## Distance to the site's neighbours and density of states near the Fermi level for a set of point defects in crystals that contain tungsten

All distance to the site's neighbours and density of states near the Fermi level values in the following table come from r2SCAN calculations in the unnamed code. The table covers 13 point defects in crystals that contain tungsten.

```
crystal   crystal structure                                                               defect  mean distance to neighbours (Å)  DOS within 0.4 eV of the Fermi level (states/eV per atom)
WMo5                   P2/m                                                             16.7% Ta                           2.7551                                                       0.55
WMo4                   C2/m                                                             3.57% Ta                           2.7557                                                       0.53
TiW2MoO8                 Cm                                                              4.17% N                           1.9335                                                       0.23
W3Mo2N5                  Cm                                           Cr-doped, cell of 30 atoms                           2.2174                                                       0.48
Nb3W                   Pmmm  Ta-doped, −0.8% biaxial strain in the (100) plane, cell of 32 atoms                           2.8241                                                       0.97
WB2                P6_3/mmc                                                             3.12% Ga                           1.9134                                                       0.26
Ta2WMoC4               Amm2                                            S-doped, cell of 24 atoms                           2.3605                                                       0.42
Rh2WO6             P4_2/mnm                                           Cr-doped, cell of 36 atoms                           1.9371                                                       0.25
TiW7                   Cmmm                                                             14.3% Ta                           2.7826                                                       0.64
WSiC2                  P3m1                                                             16.7% Sc                           2.1434                                                       0.35
W2MoSi6                Fmmm                                           Zr-doped, cell of 27 atoms                           2.6761                                                       0.19
W                       bcc                                                             3.12% La                           2.7976                                                       0.44
TaW2C                  R-3m                                           Bi-doped, cell of 28 atoms                           3.0090                                                       0.49
```

No crystal in the table has a density of states near the Fermi level above that of Ta-doped Nb3W (0.97 states/eV per atom) or below that of Zr-doped W2MoSi6 (0.19 states/eV per atom). On the whole, density of states near the Fermi level rises with distance to the site's neighbours in this table, though not in every case. Compare Zr-doped W2MoSi6 with WB2 with 3.12% Ga: with distance to the site's neighbours values of 2.6761 Å and 1.9134 Å, the distance to the site's neighbours of Zr-doped W2MoSi6 is larger. Its density of states near the Fermi level, however, is lower, at 0.19 states/eV per atom against 0.26 states/eV per atom. Compare Ta-doped Nb3W and W with 3.12% La: almost equal in distance to the site's neighbours, at 2.8241 Å and 2.7976 Å, yet far apart in density of states near the Fermi level, at 0.97 states/eV per atom and 0.44 states/eV per atom.